Record of maximum zone-centre phonon frequency without LO shift and lattice parameter a for crystals of space group P3m1 that contain phosphorus

For 11 crystals of space group P3m1 that contain phosphorus, the maximum zone-centre phonon frequency without LO shift and lattice parameter a were calculated with PBE using Quantum ESPRESSO. The results are tabulated below.

| crystal | max. phonon at Γ, no LO shift (cm⁻¹) | a (Å) |
|---|---|---|
| GaBPN | 858.46 | 3.208 |
| AlGaPN | 653.53 | 3.546 |
| Al2GaP2N | 668.09 | 3.681 |
| Al2InP2N | 512.85 | 3.729 |
| Al2AsP | 404.39 | 3.964 |
| AlGaInP3 | 425.50 | 3.984 |
| Al2InAsP2 | 409.72 | 4.039 |
| Mg2PI | 306.61 | 4.057 |
| GaInAsP | 323.68 | 4.127 |
| Al2SbP | 402.05 | 4.128 |
| MgSnP2 | 373.04 | 4.167 |

In most cases, a crystal with a larger lattice parameter a showed a lower maximum zone-centre phonon frequency without LO shift. Against this tendency, the maximum zone-centre phonon frequency without LO shift of Al2SbP (402.05 cm⁻¹) was higher than that of Mg2PI (306.61 cm⁻¹), even though Al2SbP had the larger lattice parameter a (4.128 Å against 4.057 Å). The 4 crystals that contain nitrogen had a mean lattice parameter a of 3.541 Å. The others had a mean of 4.067 Å.